# Crystals of space group Amm2 that contain oxygen, band gap and density

The table below holds the band gap and density for 8 crystals of space group Amm2 that contain oxygen. All values are computed with r2SCAN in VASP 6.6.1.

| crystal | band gap (eV) | density (g/cm³) |
|---|---|---|
| ZrHfNb2O8 | 0.000 | 7.453 |
| IrMoO5 | 0.000 | 6.692 |
| MgCu3O4 | 0.000 | 4.806 |
| TiFeBi2O6 | 0.360 | 7.158 |
| Sc2TaNbN4O2 | 1.664 | 4.584 |
| NaLiTa2O6 | 3.067 | 6.571 |
| Zr2HfSiO8 | 4.120 | 6.653 |
| BaCaHf2O6 | 4.351 | 7.531 |

In this table I see no clear relation between the density and the band gap. Of the crystals in the table, 3 contain hafnium. Their mean band gap is 2.824 eV, while the others average 1.018 eV. ZrHfNb2O8 and BaCaHf2O6 show how far apart the band gap can be at nearly equal density: 7.453 g/cm³ and 7.531 g/cm³ for the density, 0.000 eV and 4.351 eV for the band gap.